The table lists volume per atom and Young's modulus for 9 crystals that contain boron, calculated at the r2SCAN level with VASP 6.6.1.

| crystal | volume per atom (Å³) | Young's modulus (GPa) |
|---|---|---|
| Cd3BN3 (P4/mmm) | 13.551 | 95 |
| LuYB4C4 (P4/m) | 9.975 | 317 |
| BN (rock salt) | 5.328 | 772 |
| GaBN2 (P-4m2) | 8.426 | 447 |
| AlB3N4 (Amm2) | 7.039 | 544 |
| BaB6 (Pm-3m) | 11.106 | 318 |
| AlBAs2 (P-4m2) | 18.138 | 166 |
| B4AsP3 (Amm2) | 12.136 | 368 |
| InBAsN (P3m1) | 14.953 | 176 |

The volume per atom of AlBAs2, 18.138 Å³, is the largest volume per atom listed, while that of BN, 5.328 Å³, is the smallest volume per atom. A higher Young's modulus generally goes with a smaller volume per atom across these crystals. Compare B4AsP3 with LuYB4C4: the Young's modulus is 368 GPa against 317 GPa, while the volume per atom is 12.136 Å³ against 9.975 Å³, so the volume per atom of B4AsP3 is larger despite its higher Young's modulus. The mean volume per atom is 15.076 Å³ for the 3 crystals that contain arsenic and 9.238 Å³ for all others.